Films that contain oxygen and their ionisation energy, electron affinity and mean nearest-neighbour distance

This table gives ionisation energy, electron affinity and mean nearest-neighbour distance for 10 films that contain oxygen. The values are not measured. They were calculated with PBEsol, using VASP.

| crystal | crystal structure | film | ionisation energy (eV) | electron affinity (eV) | mean nearest-neighbour distance (Å) |
|---|---|---|---|---|---|
| BaO2(110) | I4/mmm | 16.0 Å | 3.2 | 1.11 | 1.865 |
| SrCu2O3(100) | Cmmm | 7.8 Å | 4.3 | 4.27 | 1.975 |
| Al2CO(11-20) | P-6m2 | 6.9 Å | 5.3 | 3.01 | 1.925 |
| Cd2SnO4(010) | Pbam | 10.0 Å | 6.0 | 5.31 | 2.104 |
| SnSiO4(010) | P2_1/c | 4.6 Å | 8.1 | 5.95 | 1.767 |
| NbGaO4(010) | Cmmm | 6.7 Å | 7.3 | 4.39 | 1.924 |
| CdO(100) | P4_2/mnm | 6.1 Å | 5.4 | 4.89 | 2.095 |
| AlGaHgO4(11-20) | R3m | 7.8 Å | 6.7 | 5.46 | 1.874 |
| Y2O3(11-20) | P-3m1 | 5.5 Å | 3.8 | 1.64 | 2.172 |
| HfTiO4(010) | Pc | 10.5 Å | 7.9 | 4.77 | 1.895 |

Of all crystals in the table, SnSiO4(010) has the highest ionisation energy and BaO2(110) the lowest. In general, the electron affinity is larger where the ionisation energy is higher, although there are exceptions. The tendency does not hold for NbGaO4(010) and Cd2SnO4(010). For NbGaO4(010), the ionisation energy is 7.3 eV and the electron affinity is 4.39 eV. For Cd2SnO4(010), they are 6.0 eV and 5.31 eV. So NbGaO4(010) has the higher ionisation energy but the smaller electron affinity. The tendency also fails for HfTiO4(010) and AlGaHgO4(11-20). HfTiO4(010) has the higher ionisation energy of the two (7.9 eV and 6.7 eV), yet the electron affinity of HfTiO4(010), 4.77 eV, is smaller than the 5.46 eV of AlGaHgO4(11-20).